Density, lattice parameter b and volume per atom across crystals of space group Ima2 that contain carbon

Below are calculated values of the density, lattice parameter b and volume per atom for 6 crystals of space group Ima2 that contain carbon. The method throughout was PET-OMAD-S, run in UPET. Mean atomic masses are worked out from the formulae alone and are not part of the computed results.

```
crystal  mean atomic mass (u)  density (g/cm³)  b (Å)  volume per atom (Å³)
ZrWC                    95.69             12.2   5.54                13.045
SnCN2                   39.68              6.2   7.38                10.678
MoSiC2                  37.01              5.3   6.56                11.519
SiGeC                   37.58              4.6   5.19                13.536
TiSiC2                  24.99              3.6   6.50                11.647
CO2                     14.67              2.6   6.39                 9.237
```

Where the lattice parameter b is larger, the volume per atom is mostly smaller, though not in every case. It does not hold for MoSiC2 against CO2: lattice parameter b 6.56 Å against 6.39 Å, but volume per atom 11.519 Å³ against 9.237 Å³, so the volume per atom of MoSiC2 is larger. The largest lattice parameter b in the table belongs to SnCN2 (7.38 Å), and the smallest to SiGeC (5.19 Å).